## Table: band gap and effective hole mass of crystals of space group Cmmm

Listed below are the band gap and effective hole mass of 8 crystals of space group Cmmm, as calculated with r2SCAN in VASP. Before these calculations, all structures were relaxed with PBE.

\begin{tabular}{lrr}
\hline
crystal & band gap (eV) & hole mass (mₑ) \\
\hline
Ba2I2O & 3.1 & 0.652 \\
ScTaO4 & 3.0 & 2.147 \\
NbGaO4 & 2.0 & 1.847 \\
KScBr4 & 2.8 & 2.646 \\
YSc6InN8 & 0.8 & 0.415 \\
Na6BrCl5 & 5.6 & 1.397 \\
Sr3CaSe4 & 2.6 & 0.458 \\
Li4BrCl3 & 6.3 & 0.928 \\
\hline
\end{tabular}

Looking at the effective hole mass column, the values range from 0.415 mₑ for YSc6InN8 up to 2.646 mₑ for KScBr4. For these crystals, the band gap and the effective hole mass appear to be unrelated.